The band gap and formation energy of selected crystals that contain scandium, as calculated

For 11 crystals that contain scandium, we report the band gap and formation energy as obtained from calculations with LDA, run in GPAW. Unlike the other columns, the mean atomic mass is not calculated in these runs. It is derived from the formula alone.

```
crystal     structure  band gap (eV)  mean atomic mass (u)  formation energy (eV/atom)
ScGaCuC2        P-4m2            0.0                 40.45                        0.60
Sc2HfFe        P4/mmm            0.0                 81.06                       -0.06
ScGa2          P6/mmm            0.0                 61.47                       -0.63
YScGa10Ni2       Pmmm            0.0                 67.75                       -0.53
Sc4AlInN6        Cmmm            0.2                 33.81                       -1.71
ScCuS2           P3m1            0.7                 43.16                       -1.46
ScAlN2           C2/m            0.7                 24.99                       -1.87
Sc3In2N5         Immm            0.9                 43.45                       -1.34
ScNbCo2Sb2        R3m            1.0                 83.21                       -0.74
ScNbPb2O6        Pmm2            2.2                 64.83                       -2.62
ScNbO4           P2/c            3.7                 33.64                       -3.50
```

Of all entries, ScGaCuC2 has the highest formation energy, at 0.60 eV/atom, while ScNbO4 has the lowest formation energy, at -3.50 eV/atom. Looking at the band gap and the formation energy side by side, one tends to fall as the other rises: a larger band gap mostly comes with a lower formation energy. One departure from this trend is ScNbCo2Sb2: its band gap of 1.0 eV is larger than that of Sc4AlInN6 (0.2 eV), yet its formation energy, -0.74 eV/atom, is higher than the -1.71 eV/atom of Sc4AlInN6. For the 3 crystals that contain gallium, the mean formation energy comes to -0.19 eV/atom, against -1.66 eV/atom for the other entries.